### A table of ionisation energy, minimum direct gap and electron affinity for films with (10-10) faces

In this example, SIESTA and PW91 were used to calculate the ionisation energy, minimum direct gap and electron affinity for 6 films with (10-10) faces, and the results are collected in the table below.

| crystal | crystal structure | film | ionisation energy (eV) | minimum direct gap (eV) | electron affinity (eV) |
|---|---|---|---|---|---|
| Rb2SnF6(10-10) | P-3m1 | 10.7 Å | 7.29 | 4.91 | 2.422 |
| ZnS(10-10) | – | 10 Å, S at the surface | 6.07 | 2.49 | 3.584 |
| ZnO(10-10) | wurtzite | 5.6 Å | 6.07 | 1.54 | 4.528 |
| KAgBr2(10-10) | P-3m1 | 11.0 Å | 5.49 | 2.42 | 3.156 |
| Zn3TeS2(10-10) | – | 10 Å, Te at the surface | 4.24 | 0.89 | 3.349 |
| BaNaP(10-10) | P-62m | 6.8 Å | 1.89 | 0.64 | 1.254 |

Looking down the column, Rb2SnF6(10-10) has the largest minimum direct gap in the table (4.91 eV), while BaNaP(10-10) has the smallest (0.64 eV). Next, compare minimum direct gap and ionisation energy. In this table, a larger minimum direct gap usually goes along with a higher ionisation energy. Not every pair follows it. Compare KAgBr2(10-10) and ZnO(10-10): the minimum direct gap of KAgBr2(10-10) is 2.42 eV, that of ZnO(10-10) is 1.54 eV, but for the ionisation energy we find 5.49 eV for KAgBr2(10-10) and 6.07 eV for ZnO(10-10), so the ionisation energy of KAgBr2(10-10) is lower.